## Volume per atom and net spin moment per atom of crystals that contain manganese

Below are volume per atom and net spin moment per atom of 17 crystals that contain manganese. The values come from r2SCAN calculations run in VASP.

| crystal | structure | volume per atom (Å³) | net moment per atom (μB) |
|---|---|---|---|
| MnCr2O4 | spinel | 10.7 | 0.1 |
| MnSiN2 | Pna2_1 | 10.7 | 0.0 |
| NaMnO2 | C2/m | 10.8 | 1.0 |
| MnO | R-3m | 10.8 | 0.0 |
| MnNi2Si | Heusler | 11.4 | 1.1 |
| Na2MnF6 | Fm-3m | 12.1 | 0.3 |
| MnFeNi3Pt3 | P-4m2 | 13.1 | 1.3 |
| MnCo2Sb | Heusler | 13.3 | 1.5 |
| Mn2Zn4FePt | Pmmm | 13.8 | 1.2 |
| TiMn2Ga5 | I4/mmm | 14.6 | 0.7 |
| Mn2Pd5Pt | P4/mmm | 14.9 | 1.2 |
| MnAu | CsCl type | 16.5 | 2.2 |
| MnGa4 | Im-3m | 17.1 | 0.2 |
| MnAu3 | Cu3Au type | 17.2 | 1.2 |
| La2Mn2Se2O3 | I4/mmm | 18.0 | 0.0 |
| La2MnAlSe6 | Fm-3m | 23.9 | 0.4 |
| K2MnS2 | Ibam | 27.3 | 1.0 |

No clear link between net spin moment per atom and volume per atom appears in these data. Averaged over the 4 crystals that contain oxygen, net spin moment per atom is 0.3 μB. Over the remaining crystals it is 0.9 μB.